## The mean nearest-neighbour distance and formation energy of crystals of three elements compared

Consider the 10 crystals of three elements in the table below, whose mean nearest-neighbour distance and formation energy have been obtained from LAK calculations run in VASP 6.6.1.

| crystal | mean nearest-neighbour distance (Å) | formation energy (eV/atom) |
|---|---|---|
| TiTa2Mo3 (P4/mmm) | 2.81 | -0.0987 |
| NiRu3Si8 (Pm-3m) | 2.34 | -0.1877 |
| Ru4SiGe3 (R3) | 2.44 | -0.3563 |
| TiPtGe2 (Pmn2_1) | 2.60 | -0.4403 |
| NaAsSe2 (R3m) | 2.82 | -0.4679 |
| TaNbAs4 (P2/m) | 2.63 | -0.4693 |
| Al4Ru3Os (Im-3m) | 2.61 | -0.6880 |
| KHgCl3 (cubic perovskite) | 2.89 | -1.3107 |
| SnSiO4 (I-4) | 1.67 | -2.3109 |
| HfPbO3 (R3m) | 2.12 | -2.9595 |

If we compare the mean nearest-neighbour distance with the formation energy, no clear pattern emerges from these crystals. The formation energy ranges from -2.9595 eV/atom for HfPbO3 up to -0.0987 eV/atom for TiTa2Mo3.